Calculated mean nearest-neighbour distances for 10 crystals that contain phosphorus. Method: PBE+D3(BJ). Code: the unnamed code. Mean atomic mass here is a formula value, not an output of the runs.

```
crystal      structure  mean nearest-neighbour distance (Å)  mean atomic mass (u)
PF5               I4/m                                1.619                    21
GaB3P2N2            Cm                                1.674                    24
AlB3P2N2          Imm2                                1.703                    19
Ga4PN3            P3m1                                2.028                    44
ZrP5              Cmcm                                2.335                    41
AgBiP2Se6          R-3                                2.336                    85
Al2PBr              Cm                                2.367                    41
VPSe2S2           P3m1                                2.415                    51
Zr2Cd2P3Cl3       C2/m                                2.576                    61
HfPI              P3m1                                2.678                   112
```

Most crystals here follow one pattern. The higher the mean atomic mass, the larger the mean nearest-neighbour distance. A few break it. One case that does not fit: AgBiP2Se6 against VPSe2S2. The mean atomic mass of AgBiP2Se6 is higher (85 u against 51 u). Its mean nearest-neighbour distance is smaller (2.336 Å against 2.415 Å). For mean nearest-neighbour distance, HfPI is at the top with 2.678 Å and PF5 at the bottom with 1.619 Å.